# Minimum direct gaps of crystals of space group P-4m2

The table gives calculated values of the minimum direct gaps for 10 crystals of space group P-4m2. The calculations were done in GPAW with HSE06@PBE. The crystal structures used here had been relaxed beforehand with a different method, PBE. It should be said that the mean atomic mass is taken from the formula and not from the calculations.

<table>
<tr><th>crystal</th><th>minimum direct gap (eV)</th><th>mean atomic mass (u)</th></tr>
<tr><td>InAlSb2</td><td>0.866</td><td>96.33</td></tr>
<tr><td>Cs2Ge2I3Cl3</td><td>1.402</td><td>89.81</td></tr>
<tr><td>GaAlSb2</td><td>0.928</td><td>85.06</td></tr>
<tr><td>Zn2TeSe</td><td>1.695</td><td>84.33</td></tr>
<tr><td>Ba2Hf2H3N3</td><td>2.970</td><td>67.67</td></tr>
<tr><td>SiPbC2</td><td>1.759</td><td>64.83</td></tr>
<tr><td>Zr3HfS8</td><td>1.939</td><td>59.05</td></tr>
<tr><td>LuNbO4</td><td>4.314</td><td>55.31</td></tr>
<tr><td>CaZn5O6</td><td>2.659</td><td>38.58</td></tr>
<tr><td>InBN2</td><td>1.799</td><td>38.41</td></tr>
</table>

The minimum direct gap ranges from 0.866 eV for InAlSb2 up to 4.314 eV for LuNbO4. As a rough trend, the mean atomic mass is lower for crystals whose minimum direct gap is larger. Ba2Hf2H3N3 departs from this tendency: its minimum direct gap is larger than that of InBN2 (2.970 eV against 1.799 eV), yet its mean atomic mass is higher (67.67 u against 38.41 u).